For 7 crystals of two elements, the minimum direct gap and effective electron mass given below were obtained from r2SCAN+D3(BJ) calculations performed in VASP. Before these calculations, all structures were relaxed with PBE. The mean atomic mass follows from the formula alone and was not calculated.

| crystal | structure | minimum direct gap (eV) | electron mass (mₑ) | mean atomic mass (u) |
|---|---|---|---|---|
| La2O3 | P-3m1 | 4.36 | 1.32 | 65.16 |
| CO2 | I-4m2 | 8.72 | 1.30 | 14.67 |
| SiO2 | I4/mmm | 6.00 | 0.60 | 20.03 |
| SiO2 | I-4 | 6.29 | 0.57 | 20.03 |
| GeO2 | I-4m2 | 4.25 | 0.52 | 34.88 |
| SnO2 | I-4 | 2.74 | 0.52 | 50.24 |
| GeO2 | I4/mmm | 3.41 | 0.35 | 34.88 |

In most cases, the minimum direct gap is larger where the effective electron mass is larger. La2O3 and SiO2 (I-4) depart from this tendency. La2O3 has the larger effective electron mass (1.32 mₑ against 0.57 mₑ), yet its minimum direct gap (4.36 eV) is smaller than that of SiO2 (I-4) (6.29 eV). La2O3 (1.32 mₑ) and CO2 (1.30 mₑ) are nearly matched in effective electron mass. Their minimum direct gap, by contrast, is 4.36 eV and 8.72 eV, respectively.